Effective hole mass, effective electron mass and band gap of crystals that contain iodine, calculated

Calculated values of effective hole mass, effective electron mass and band gap follow for 7 crystals that contain iodine. Method: GLLB-SC. Program: GPAW. Structures were not relaxed in these runs. They had been relaxed earlier with rev-vdW-DF2. The calculations do not give the mean atomic mass. The formula fixes it. The calculations say nothing about whether all these crystals can be made. Some exist only on paper.

| crystal | structure | hole mass (mₑ) | mean atomic mass (u) | electron mass (mₑ) | band gap (eV) |
|---|---|---|---|---|---|
| CdSnI4 | C2/m | 0.88 | 123.12 | 0.796 | 2.399 |
| CdSnI2Br2 | C2/m | 1.04 | 107.45 | 0.744 | 2.645 |
| CdGe2I6 | P-3m1 | 1.25 | 113.23 | 0.679 | 2.820 |
| Ge2IN | Pmn2_1 | 0.47 | 71.54 | 0.588 | 1.369 |
| PbI2 | R-3m | 0.87 | 153.67 | 0.395 | 3.720 |
| SrPbAsI | R3m | 0.74 | 124.16 | 0.373 | 2.359 |
| SrPbSbI | R3m | 0.59 | 135.87 | 0.338 | 2.104 |

The trend is positive. Crystals whose band gap is larger usually show a larger effective hole mass. The trend fails for PbI2 and CdSnI2Br2. Of the two, PbI2 has the larger band gap, at 3.720 eV against 2.645 eV. Yet its effective hole mass of 0.87 mₑ is smaller than the 1.04 mₑ of CdSnI2Br2. The effective hole mass ranges from 0.47 mₑ for Ge2IN to 1.25 mₑ for CdGe2I6.